Point defects in crystals that contain silicon: change in volume per atom and distance to the site's neighbours

Here are 17 point defects in crystals that contain silicon. For each I give the change in volume per atom and distance to the site's neighbours as I calculated them at the PBEsol level with the unnamed code.

```
crystal      crystal structure                                                                defect  change in volume (%)  mean distance to neighbours (Å)
SiC                     P6_3mc                                                               12.5% O                  0.61                            1.859
In2Si2O7                 Fd-3m                                             H-doped, cell of 44 atoms                  0.02                            2.015
TaSiC2                    P3m1                                            Ga-doped, cell of 32 atoms                  1.12                            2.042
Si2Ge                     P3m1                                             B-doped, cell of 54 atoms                 −1.74                            2.078
Ti3SiC2               P6_3/mmc                                             O-doped, cell of 48 atoms                 −0.44                            2.135
Si4Ge3Sn4C5                 Pm                                             B-doped, cell of 32 atoms                  0.49                            2.144
SiSnSe2S2                   C2     Al-doped, +3% biaxial strain in the (001) plane, cell of 30 atoms                 −0.30                            2.325
MgCu2SiS4               Pmn2_1                                            As-doped, cell of 32 atoms                  1.13                            2.373
Si6Ge3Sn                   R3m                                             P-doped, cell of 70 atoms                 −0.30                            2.373
CaSi2                     R-3m  Ge-doped, −1.2% biaxial strain in the (0001) plane, cell of 48 atoms                  0.03                            2.435
Si                        Cmcm                                            Mg-doped, cell of 60 atoms                  0.89                            2.529
Si9Ge5                     R3m                                            Sn-doped, cell of 42 atoms                  1.14                            2.548
Si3Sn                      R3m                                            Mg-doped, cell of 32 atoms                  1.63                            2.615
BaSi2                   P4_332                                            In-doped, cell of 24 atoms                  2.46                            2.621
W2MoSi5Ge                   Cm                                            In-doped, cell of 36 atoms                  1.29                            2.705
TiPtSi                    Pnma                                            In-doped, cell of 24 atoms                  2.83                            2.709
WSiGe                     I4mm                                                              11.1% In                  2.31                            2.738
```

I get the largest distance to the site's neighbours for WSiGe with 11.1% In (2.738 Å) and the smallest distance to the site's neighbours for SiC with 12.5% O (1.859 Å). As far as I can see, distance to the site's neighbours and change in volume per atom tend to rise together here.

I'd point out P-doped Si6Ge3Sn and Ga-doped TaSiC2 as a counterexample. P-doped Si6Ge3Sn has a distance to the site's neighbours of 2.373 Å and Ga-doped TaSiC2 one of 2.042 Å, while their changes in volume per atom are −0.30 % and 1.12 %, so the change in volume per atom of P-doped Si6Ge3Sn is smaller. I see this again for Al-doped SiSnSe2S2 against SiC with 12.5% O. The values of 2.325 Å and 1.859 Å make Al-doped SiSnSe2S2 the one with the larger distance to the site's neighbours, whereas its change in volume per atom, at −0.30 %, is smaller than the value for SiC with 12.5% O, 0.61 %. Split by whether they contain carbon, the crystals give mean distances to the site's neighbours of 2.045 Å (those 4) and 2.466 Å (the rest).